Band gaps of crystals of three elements

The table lists the band gaps of 11 crystals of three elements, calculated with G0W0@LDA in ABINIT 10.8.3. Relaxation of the structures was done earlier with PBE, not with the method used here. The mean atomic mass follows from the formula alone and was not calculated.

```
crystal                   band gap (eV)  mean atomic mass (u)
BaMg2Bi2 (P-3m1)                  0.915                 120.8
ZrHfSe4 (P-4m2)                   0.545                  97.6
NaBiSe2 (P3m1)                    1.627                  97.5
LiAuCl2 (P3m1)                    2.880                  68.7
Zn3Se2S (P3m1)                    1.815                  64.4
YTaO4 (P-4m2)                     3.942                  55.6
Ga2InN3 (P-3m1)                   1.127                  49.4
SiSnC2 (P-4m2)                    1.876                  42.7
CaHCl (P4/nmm)                    6.187                  25.5
Al2CS (P3m1)                      2.412                  24.5
KMgF3 (cubic perovskite)         11.286                  24.1
```

KMgF3 has the largest band gap in the table, 11.286 eV, and ZrHfSe4 the smallest band gap, 0.545 eV. Crystals with a larger band gap mostly have a lower mean atomic mass. One exception is LiAuCl2 compared with Ga2InN3: a larger band gap (2.880 eV against 1.127 eV), but a higher mean atomic mass (68.7 u against 49.4 u).